Band gap and density for a set of crystals of space group Cm

Listed below are 18 crystals of space group Cm with their band gap and density. The values were calculated in GPAW at the r2SCAN level. The mean atomic mass was obtained from the formula of each crystal, not from the calculations.

```
crystal	mean atomic mass (u)	band gap (eV)	density (g/cm³)
TiAl4Co2	39.1	0.0	4.9
Si5Ge4PbC2	55.2	0.0	4.9
Ga3In2SbAs4	86.0	0.3	5.5
ZrSnSe2S2	72.0	0.3	4.7
MgZn2Al3Sb3Te3	82.0	1.9	4.6
GeSn2Pb3	155.3	0.0	7.2
ZrHfCN	73.9	0.0	10.0
CaMg2CdTe4	88.9	2.3	4.0
Na2Mg2SbP	41.2	0.8	2.4
Al5CuPt	56.2	0.0	6.1
Ga4Sb3As	89.9	0.0	5.5
Tl3AsSeS2	118.7	1.2	6.9
SiGe3	61.5	0.4	4.4
CoNi2PdSi8	42.3	0.0	5.2
Al5Ni2CuPtIr	70.3	0.0	8.3
Y2SiGeO7	35.5	5.2	4.3
InB2Bi2As	104.9	0.0	7.8
ScAl2B5N8	16.6	2.8	3.5
```

The calculated density was highest for ZrHfCN (10.0 g/cm³) and lowest for Na2Mg2SbP (2.4 g/cm³). In most cases, a higher density went with a smaller band gap. Tl3AsSeS2 and TiAl4Co2 went against this. With a density of 6.9 g/cm³, Tl3AsSeS2 exceeded TiAl4Co2, at 4.9 g/cm³, yet the band gap of Tl3AsSeS2 was 1.2 eV and thus larger than the 0.0 eV of TiAl4Co2. A mean density of 3.7 g/cm³ was found for the 3 crystals that contain magnesium, compared with 5.9 g/cm³ for the remaining ones. Not all of the crystals here are known to be makeable. Calculations of this kind did not decide this, and some exist only on paper.